For 10 films that contain nitrogen, the surface energy and density of states near the Fermi level were calculated with PBEsol using GPAW 26.7.0, and the results are given in the table.

| crystal | crystal structure | film | surface energy (J/m²) | DOS within 0.2 eV of the Fermi level (states/eV per atom) |
|---|---|---|---|---|
| Hf2NbN3(001) | Cmcm | 8.9 Å | 1.566 | 0.4 |
| TaNb2CN2(001) | Immm | 18.7 Å | 2.021 | 0.4 |
| ZrV2N3(10-10) | P-3m1 | 7.8 Å | 2.174 | 0.6 |
| TaMoN2(10-10) | P-3m1 | 9.9 Å | 2.299 | 0.4 |
| TaN(10-10) | NiAs type | 7.7 Å | 2.516 | 0.4 |
| Nb2CN(10-10) | R-3m | 3.6 Å | 2.658 | 0.5 |
| Zr2HfN3(001) | Immm | 4.8 Å | 2.939 | 0.6 |
| HfWCN(11-20) | P3m1 | 7.4 Å | 3.064 | 0.5 |
| TiTaCN(11-20) | R3m | 6.1 Å | 3.300 | 0.4 |
| Ta5NbN6(10-10) | P-62m | 13.5 Å | 3.559 | 0.4 |

Within this set, the density of states near the Fermi level cannot be inferred from the surface energy, as no clear trend connects the two. The surface energy is highest for Ta5NbN6(10-10) (3.559 J/m²) and lowest for Hf2NbN3(001) (1.566 J/m²).